Crystals of space group P6/mmm: maximum atomic spin moment, degree of spin polarisation near the Fermi level and density of states near the Fermi level

For 7 crystals of space group P6/mmm we calculated the maximum atomic spin moment, degree of spin polarisation near the Fermi level and density of states near the Fermi level with SCAN in VASP, and the table collects those values. We took the structures as relaxed with PBEsol and then ran the calculations on them. The mean atomic mass column is just worked out from the formula of each crystal.

| crystal | max. spin moment of an atom (μB) | degree of spin polarisation (%) | DOS within 0.2 eV of the Fermi level (states/eV per atom) | mean atomic mass (u) |
|---|---|---|---|---|
| GdCo5 | 6.717 | 77.2 | 1.16 | 75.32 |
| ErGa2 | 2.994 | 54.5 | 0.76 | 102.24 |
| NdIr3B2 | 2.906 | 19.1 | 0.14 | 123.75 |
| YCo5 | 1.739 | 77.2 | 1.13 | 63.93 |
| LaCo5 | 1.692 | 77.0 | 1.23 | 72.26 |
| NaRu3Si2 | 0.741 | 23.9 | 0.72 | 63.73 |
| LiRu3Si2 | 0.738 | 14.1 | 0.73 | 61.05 |

There's a tendency here. Where the degree of spin polarisation near the Fermi level is higher, the density of states near the Fermi level is usually higher as well. Against the trend, YCo5 has a higher degree of spin polarisation near the Fermi level than LaCo5, 77.2 % against 77.0 %, and a density of states near the Fermi level that is lower, 1.13 states/eV per atom against 1.23 states/eV per atom.